For 16 films with (11-20) faces that contain tellurium, the electron affinity, band gap and mean nearest-neighbour distance were calculated with PBE, using VASP 6.6.1, and are summarised in the table.

| crystal | crystal structure | film | electron affinity (eV) | band gap (eV) | mean nearest-neighbour distance (Å) |
|---|---|---|---|---|---|
| SrCaTeS(11-20) | R3m | 4.4 Å | 2.317 | 2.444 | 2.790 |
| MgPbTeSe(11-20) | R3m | 4.3 Å | 3.284 | 1.902 | 2.698 |
| ZnCdTeSe(11-20) | P3m1 | 6.5 Å | 3.860 | 1.765 | 2.537 |
| Zn2CdTe3(11-20) | P3m1 | 8.9 Å | 3.704 | 1.571 | 2.667 |
| Pb2TeS(11-20) | R-3m | 4.4 Å | 3.324 | 1.529 | 2.816 |
| HgZnTe2(11-20) | P3m1 | 9.0 Å | 4.051 | 1.197 | 2.684 |
| Sn3TeSe2(11-20) | P-3m1 | 4.4 Å | 3.617 | 1.168 | 2.809 |
| Sn2TeSe(11-20) | R-3m | 4.4 Å | 3.679 | 1.093 | 2.832 |
| GeSnTeS(11-20) | R3m | 8.3 Å | 3.908 | 0.884 | 2.608 |
| Cd3Hg3Te2Se4(11-20) | – | 7 Å, Se at the surface | 4.688 | 0.765 | 2.717 |
| InAuTeSe(11-20) | R3m | 9.1 Å | 4.493 | 0.706 | 2.621 |
| GeTe(11-20) | R3m | 8.4 Å | 4.061 | 0.687 | 2.811 |
| GaInTe2(11-20) | R-3m | 4.3 Å | 4.698 | 0.607 | 2.898 |
| Cd3Hg3Te2S4(11-20) | – | 7 Å, S at the surface | 4.989 | 0.597 | 2.641 |
| MnCdTe2(11-20) | P-3m1 | 8.5 Å | 4.824 | 0.222 | 2.873 |
| Bi4Te3(11-20) | R-3m | 8.9 Å | 3.995 | 0.169 | 2.990 |

For SrCaTeS(11-20), a band gap of 2.444 eV is obtained, the largest in the table. The smallest, 0.169 eV, is obtained for Bi4Te3(11-20). Crystals with a larger electron affinity tend to have a smaller band gap, though not without exceptions. An exception is seen for Cd3Hg3Te2Se4(11-20) and Bi4Te3(11-20): Cd3Hg3Te2Se4(11-20) has the larger electron affinity of the two (4.688 eV against 3.995 eV), yet its band gap is larger (0.765 eV against 0.169 eV). For ZnCdTeSe(11-20), a larger electron affinity is obtained than for Sn3TeSe2(11-20) (3.860 eV against 3.617 eV). Even so, the band gap of ZnCdTeSe(11-20) (1.765 eV) is larger than that of Sn3TeSe2(11-20) (1.168 eV), so this pair runs counter to the tendency as well. Although the electron affinity is almost equal for HgZnTe2(11-20) and Bi4Te3(11-20) (4.051 eV against 3.995 eV), the band gap differs clearly, at 1.197 eV and 0.169 eV.